For 8 elemental crystals, the Fermi velocity, degree of spin polarisation near the Fermi level, density of states near the Fermi level and net spin moment per atom were calculated with r2SCAN+rVV10 using VASP, and the results are collected in the table below.

| crystal | mean Fermi velocity (×10⁵ m/s) | degree of spin polarisation (%) | DOS within 0.2 eV of the Fermi level (states/eV per atom) | net moment per atom (μB) |
|---|---|---|---|---|
| Fe (fcc) | 4.359 | 68.16 | 0.8 | 2.8 |
| Co (fcc) | 5.377 | 61.32 | 0.6 | 1.8 |
| Co (P6_3/mmc) | 4.031 | 64.28 | 0.7 | 1.8 |
| Co (hcp) | 3.911 | 69.53 | 0.8 | 1.7 |
| Ir (bcc) | 5.828 | 27.47 | 1.1 | 0.8 |
| Ni (hcp) | 2.548 | 81.26 | 1.5 | 0.7 |
| Ni (I4/mmm) | 4.143 | 72.33 | 1.0 | 0.7 |
| Ni (bcc) | 3.865 | 71.79 | 1.1 | 0.6 |

The net spin moment per atom ranges from 0.6 μB for Ni (bcc) to 2.8 μB for Fe. As a general tendency, rather than a rule, the crystals with a higher density of states near the Fermi level are those with a smaller net spin moment per atom. Fe departs from this tendency: its density of states near the Fermi level is higher than that of Co (fcc) (0.8 states/eV per atom against 0.6 states/eV per atom), yet its net spin moment per atom is larger (2.8 μB against 1.8 μB). The 3 crystals that contain nickel have a mean net spin moment per atom of 0.7 μB, against 1.8 μB for the remaining crystals.